Calculated volume per atom and density of crystals of space group Cmmm

Using VASP, LDA calculations were carried out for 10 crystals of space group Cmmm. The table holds their calculated volume per atom and density. No calculation was needed for the mean atomic mass, which followed from the formula.

```
crystal	mean atomic mass (u)	volume per atom (Å³)	density (g/cm³)
TiW	115.85	15.3	12.61
YNi4Si	58.63	12.7	7.65
Si	28.09	14.6	3.19
AlNi	42.84	11.4	6.25
WC	97.93	11.2	14.53
BaSr	112.48	50.9	3.67
Sb	121.76	28.1	7.18
HfMo	137.22	17.2	13.22
NbW	138.37	16.2	14.20
TaRu	141.01	15.2	15.36
```

Crystals with a higher mean atomic mass mostly had a higher density as well. Sb (mean atomic mass 121.76 u, density 7.18 g/cm³) and WC (mean atomic mass 97.93 u, density 14.53 g/cm³) did not fit: the crystal with the higher mean atomic mass had the lower density. Density is mean atomic mass divided by volume per atom. For Sb the heavier atoms were outweighed by a larger volume per atom, 28.1 Å³ compared with 11.2 Å³ for WC, so Sb was the less dense of the two.